# Crystals of three elements: calculated effective hole mass and effective electron mass

In the table below are the effective hole mass and effective electron mass of 10 crystals of three elements. These values were not taken from elsewhere but calculated by us with r2SCAN+rVV10 in VASP 6.6.1. All calculations start from structures that had previously been relaxed with rev-vdW-DF2. The mean atomic mass depends only on the formula, so it is not an outcome of the calculations.

\begin{tabular}{lrrrr}
\hline
crystal & structure & hole mass (mₑ) & electron mass (mₑ) & mean atomic mass (u) \\
\hline
Sn2AsBr & Pmn2\_1 & 0.281 & 0.236 & 98.06 \\
GeSb2Se4 & R3m & 0.149 & 0.165 & 90.29 \\
HfPtS4 & P2/m & 0.601 & 0.440 & 83.64 \\
GePbO2 & P4/nmm & 1.362 & 0.371 & 77.96 \\
BaSn3O4 & Cm & 1.209 & 0.544 & 69.68 \\
GeSnS4 & P-3m1 & 0.869 & 0.403 & 53.26 \\
Al2SeS & P-6m2 & 0.552 & 0.509 & 41.25 \\
Ga2Ge2O5 & P-3m1 & 1.112 & 0.892 & 40.52 \\
MgGeO2 & Cmc2\_1 & 1.018 & 0.402 & 32.23 \\
NiH2O2 & P-3m1 & 1.282 & 1.564 & 18.54 \\
\hline
\end{tabular}

Of all the entries, NiH2O2 shows the largest effective electron mass, namely 1.564 mₑ, and GeSb2Se4 the smallest, namely 0.165 mₑ. In most cases, the crystals whose mean atomic mass is higher are those whose effective electron mass is smaller. Against this trend, BaSn3O4 combines a higher mean atomic mass than MgGeO2 (69.68 u versus 32.23 u) with an effective electron mass that is larger (0.544 mₑ versus 0.402 mₑ). The 5 crystals that contain oxygen have a mean effective electron mass of 0.755 mₑ, against 0.351 mₑ for the remaining ones.